**Computed volume per atom, density of states near the Fermi level and density of crystals of four elements**

For 12 crystals of four elements, the table gives the volume per atom, density of states near the Fermi level and density that VASP yields at the rSCAN level.

```
crystal     structure  volume per atom (Å³)  DOS within 0.2 eV of the Fermi level (states/eV per atom)  density (g/cm³)
AlAsPN           Pmm2                  15.6                                                      0.193             3.91
Al4SbAsN2       P-42m                  16.5                                                      0.224             4.17
AlGaAsN          Pmm2                  16.0                                                      0.088             4.81
HfTi3Si3Ge         Pm                  15.6                                                      0.274             6.37
NbCrCN           P3m1                   9.8                                                      0.488             7.23
TiNb4C2N3       P-6m2                  11.1                                                      0.477             7.26
NbSnPb2O6        P4mm                  14.3                                                      0.257             8.41
GeSnPb3C3        Pmm2                  20.9                                                      0.155             8.44
TaCr2WP4         Amm2                  13.6                                                      0.388             9.02
TaNb4C2N3       P-6m2                  11.2                                                      0.434             9.13
Zr2Hf2NbN5       R-3m                  11.5                                                      0.309            10.11
ScRe2SiC         Cmcm                  14.9                                                      0.434            10.20
```

Crystals with a larger volume per atom mostly have a lower density of states near the Fermi level. An exception is ScRe2SiC, whose volume per atom of 14.9 Å³ is larger than that of Zr2Hf2NbN5 (11.5 Å³), while its density of states near the Fermi level, 0.434 states/eV per atom, is higher than that of Zr2Hf2NbN5, 0.309 states/eV per atom. Of all entries, NbCrCN has the highest density of states near the Fermi level, at 0.488 states/eV per atom, and AlGaAsN has the lowest, at 0.088 states/eV per atom.